## Computed mean nearest-neighbour distance and formation energy for crystals of space group P6_3/mmc that contain chromium

This section records the mean nearest-neighbour distance and formation energy calculated for 10 crystals of space group P6_3/mmc that contain chromium. All values came from PBEsol calculations carried out in VASP 6.6.1.

```
crystal  mean nearest-neighbour distance (Å)  formation energy (eV/atom)
TiCrN2                                 2.060                     -1.1089
MgCrN2                                 2.016                     -0.9001
CrBeN2                                 1.902                     -0.8014
Zr2CrN                                 2.403                     -0.6782
LaCrGe3                                2.593                     -0.5101
Ti3CrC2                                2.195                     -0.4907
NbCr2                                  2.539                     -0.0187
Cr3Pt                                  2.465                     -0.0100
Cr3Ge                                  2.456                      0.0149
Cr2AlGe                                2.553                      0.1490
```

Of the crystals in the table, LaCrGe3 had the largest mean nearest-neighbour distance, at 2.593 Å, and CrBeN2 the smallest, at 1.902 Å. The formation energy and the mean nearest-neighbour distance generally rose together: a higher formation energy mostly went with a larger mean nearest-neighbour distance. One exception was Cr3Ge, whose formation energy of 0.0149 eV/atom was higher than the -0.5101 eV/atom of LaCrGe3, while its mean nearest-neighbour distance, 2.456 Å, was smaller than that of LaCrGe3, 2.593 Å. The tendency was likewise broken by CrBeN2 relative to TiCrN2. With -0.8014 eV/atom, the formation energy of CrBeN2 was higher than the -1.1089 eV/atom of TiCrN2, whereas the mean nearest-neighbour distance of CrBeN2 was smaller, at 1.902 Å compared with 2.060 Å.